Minimum direct gaps of crystals of three elements

This section reports the minimum direct gaps of 10 crystals of three elements. The values were computed at the PBEsol level using PySCF. The crystal structures had been relaxed with PBE before these calculations. The column of mean atomic masses is derived from the formula, not from the calculations.

| crystal | structure | mean atomic mass (u) | minimum direct gap (eV) |
|---|---|---|---|
| AlInP2 | R3m | 50.9 | 1.347 |
| YNbO4 | P-4m2 | 41.0 | 1.997 |
| Ti3GeO8 | Cmmm | 28.7 | 1.348 |
| NaNO3 | R32 | 17.0 | 3.346 |
| InB2N3 | Cm | 29.7 | 2.424 |
| BiSeI | Pnma | 138.3 | 1.491 |
| CaTiO3 | P4mm | 27.2 | 2.898 |
| V3Bi3N8 | Pm | 63.7 | 0.740 |
| AlBN2 | P-4m2 | 16.5 | 2.882 |
| Rb2SnBr6 | Fm-3m | 85.5 | 1.164 |

The table shows a tendency for the mean atomic mass to decrease as the minimum direct gap increases. The tendency does not hold for YNbO4 and Ti3GeO8. Of the two, YNbO4 has the larger minimum direct gap, at 1.997 eV compared with 1.348 eV. Its mean atomic mass, however, is higher: 41.0 u compared with 28.7 u. BiSeI and AlInP2 form a second exception. BiSeI has the larger minimum direct gap of the two, at 1.491 eV against 1.347 eV. Its mean atomic mass, however, is higher than that of AlInP2, at 138.3 u against 50.9 u. The minimum direct gap ranges from 0.740 eV for V3Bi3N8 to 3.346 eV for NaNO3.